Crystals of space group Immm: minimum direct gap and mean nearest-neighbour distance

All the values in the table below come from calculations, not measurements: r2SCAN+D3(BJ)-ATM in the unnamed code was used to work out the minimum direct gap and mean nearest-neighbour distance of 8 crystals of space group Immm.

| crystal | minimum direct gap (eV) | mean nearest-neighbour distance (Å) |
|---|---|---|
| WSi3O8 | 0.29 | 1.79 |
| Si3SnO8 | 4.63 | 1.80 |
| ZrHf2Si4SnO16 | 2.78 | 1.84 |
| HfTi3O8 | 2.54 | 1.96 |
| Mg3Cd2O5 | 2.56 | 2.13 |
| Zr4GeO10 | 1.80 | 2.14 |
| Zr4TiO10 | 2.30 | 2.15 |
| Zr4HfO10 | 4.04 | 2.19 |

Of the crystals in the table, Zr4HfO10 has the largest mean nearest-neighbour distance, at 2.19 Å, and WSi3O8 has the smallest, at 1.79 Å. If you compare the minimum direct gap with the mean nearest-neighbour distance, you will not find any clear pattern here.